## Crystals of space group Pnma that contain sulfur: calculated band gaps

For 7 crystals of space group Pnma that contain sulfur, we calculated the band gaps with HSE06, using VASP, and the results are collected in the table below. The calculations start from structures that had already been relaxed with PBEsol. The mean atomic mass in the table is not a calculated result, but follows directly from the chemical formula.

```
crystal  mean atomic mass (u)  band gap (eV)
AuAsS                   101.3            0.0
GeS                      52.3            1.4
HfSnS3                   78.7            1.5
CuSbS2                   62.4            1.5
Bi2SeS2                 112.2            1.6
Bi2S3                   102.8            1.9
CsSO2F                   43.2            6.2
```

The band gap does not follow the mean atomic mass in any evident way across this set. The largest band gap in the table belongs to CsSO2F (6.2 eV), and the smallest belongs to AuAsS (0.0 eV).